I used MACE 0.3.16 with MACE-MPA-0 to calculate the minimum optical phonon frequency and Poisson's ratio of 12 crystals of space group Cmmm. The table collects the results.

| crystal | min. optical phonon at Γ (cm⁻¹) | Poisson's ratio |
|---|---|---|
| TiNbIr2O8 | -129.30 | 0.3516 |
| RhIrO4 | 114.89 | 0.3493 |
| Ru3O8 | 77.29 | 0.3122 |
| TaNbAl6 | 128.00 | 0.2076 |
| Ti2AlGa | 121.73 | 0.2575 |
| ZrHfNi8As4 | 77.55 | 0.3380 |
| TaRuO4 | -72.39 | 0.3593 |
| NbCrO4 | -82.92 | 0.3121 |
| NaLiNb2O6 | -233.59 | 0.2219 |
| GaFe5 | 108.57 | 0.3089 |
| Hf3WO8 | 87.33 | 0.3348 |
| NaLiTa2Se6 | -149.04 | 0.3201 |

Knowing the minimum optical phonon frequency of a crystal in this table tells little about its Poisson's ratio. The minimum optical phonon frequency of TaNbAl6, 128.00 cm⁻¹, is the highest in the table, and that of NaLiNb2O6, -233.59 cm⁻¹, is the lowest. A mean minimum optical phonon frequency of -79.45 cm⁻¹ is found for the 4 crystals that contain niobium, against 45.74 cm⁻¹ for the remaining ones. The phonon frequencies in this table include imaginary ones, which I have entered as negative values. Each of them indicates that the structure is not stable in the form shown.